**Table of density of states near the Fermi level and defect formation energy for silicon vacancies in crystals that contain carbon**

Calculated values of density of states near the Fermi level and defect formation energy are given below for 7 silicon vacancies in crystals that contain carbon. All calculations were performed with PBEsol in GPAW 26.7.0.

```
crystal  crystal structure                                       defect  DOS within 0.4 eV of the Fermi level (states/eV per atom)  defect formation energy (eV)
Si7C                  C2/m   Si vacancy (site 1 of 7), cell of 31 atoms                                                        0.2                           1.9
Si5C                 P-6m2   Si vacancy (site 4 of 5), cell of 35 atoms                                                        0.2                           1.4
WSiC2               P6_3mc                 Si vacancy, cell of 31 atoms                                                        0.3                           4.1
Si3C                 P-4m2  Si vacancy (next to 4 Si), cell of 31 atoms                                                        0.1                          −1.1
Si3Ge3C                 Cm   Si vacancy (site 6 of 6), cell of 27 atoms                                                        0.2                           1.8
Si5Ge2C               Pmm2   Si vacancy (site 3 of 3), cell of 31 atoms                                                        0.2                           2.3
MoSi2C3               P3m1   Si vacancy (site 4 of 4), cell of 47 atoms                                                        0.3                           5.8
```

Where the defect formation energy is higher, the density of states near the Fermi level is usually higher too. The defect formation energy is highest for the Si vacancy in MoSi2C3 and lowest for the Si vacancy in Si3C, with values of 5.8 eV and −1.1 eV respectively.

All defects are taken as neutral. Their energies refer to atoms exchanged with the pure elements.